Calculated refractive index, Young's modulus and longitudinal speed of sound for crystals of space group P-3m1

VASP was used with PBEsol to calculate refractive index, Young's modulus and longitudinal speed of sound. The calculations cover 9 crystals of space group P-3m1. The table below gives the results. The mean atomic mass is not a calculated result. It follows directly from the chemical formula.

| crystal | long-wavelength refractive index | mean atomic mass (u) | Young's modulus (GPa) | longitudinal speed of sound (km/s) |
|---|---|---|---|---|
| K2BaMgP2O8 | 1.71 | 31 | 123 | 6.143 |
| KIrS2 | 2.98 | 74 | 106 | 4.660 |
| AlIn2F9 | 1.43 | 36 | 113 | 6.496 |
| Al2InF9 | 1.41 | 28 | 143 | 7.380 |
| Ga2InN3 | 3.01 | 49 | 302 | 6.856 |
| Rb3BrCl2 | 1.57 | 68 | 20 | 2.920 |
| Sc2O3 | 2.28 | 28 | 114 | 7.493 |
| YBiO3 | 2.47 | 69 | 110 | 4.887 |
| Y2Se3 | 3.00 | 83 | 40 | 3.871 |

As a rule, the longitudinal speed of sound is higher in crystals whose Young's modulus is higher. The tendency does not hold for every pair. For Ga2InN3, the Young's modulus is higher than for Sc2O3 (302 GPa and 114 GPa), but the longitudinal speed of sound is lower (6.856 km/s and 7.493 km/s).